For 8 crystals that contain copper, the product of resistivity and mean free path and volume per atom were calculated with PBEsol. The program used was VASP 6.6.1. The table below shows the results.

```
crystal   structure  resistivity × mean free path (×10⁻¹⁶ Ω m²)  volume per atom (Å³)
SrCu2Sb2      P-3m1                                        18.4                 23.92
LaCu2Ge2     I4/mmm                                        14.9                 17.60
Al2CuAg        Pmm2                                        13.4                 14.76
InCu2        P6/mmm                                        10.6                 14.64
ZnCu3Pd2      P-3m1                                         8.3                 12.81
Cu2W         P6/mmm                                         9.1                 12.75
Cu2Pt        I4/mmm                                         8.1                 12.61
NiCu3        I4/mmm                                         8.1                 11.05
```

The product of resistivity and mean free path and the volume per atom tend to rise together: a larger product of resistivity and mean free path usually goes with a larger volume per atom. The tendency does not hold for Cu2W and ZnCu3Pd2. For Cu2W, the product of resistivity and mean free path is 9.1 ×10⁻¹⁶ Ω m² and the volume per atom is 12.75 Å³. For ZnCu3Pd2, they are 8.3 ×10⁻¹⁶ Ω m² and 12.81 Å³. So Cu2W has the larger product of resistivity and mean free path but the smaller volume per atom.